**Results for crystals of space group P6_3/m: refractive index and birefringence**

The refractive index and birefringence of 9 crystals of space group P6_3/m were computed with VASP 6.6.1, using PBEsol, and are shown in the following table.

```
crystal,long-wavelength refractive index,"birefringence, extraordinary less ordinary index"
InH3O3,1.80,0.1882
ScCl3,1.82,0.3644
LaH3O3,1.87,0.0754
ScH3O3,1.94,0.1545
LuCl3,1.95,0.1381
LaCl3,1.98,0.0902
AcBr3,2.03,0.0799
LaBr3,2.15,0.1034
Ge3N4,2.26,0.0278
```

If one sorts the crystals by birefringence, the refractive index mostly moves the other way: a higher birefringence tends to come with a lower refractive index. The tendency does not hold for LaBr3 and LaH3O3. With 0.1034 against 0.0754, LaBr3 has the higher birefringence, but with 2.15 against 1.87, its refractive index is higher. The refractive index ranges from 1.80 for InH3O3 to 2.26 for Ge3N4.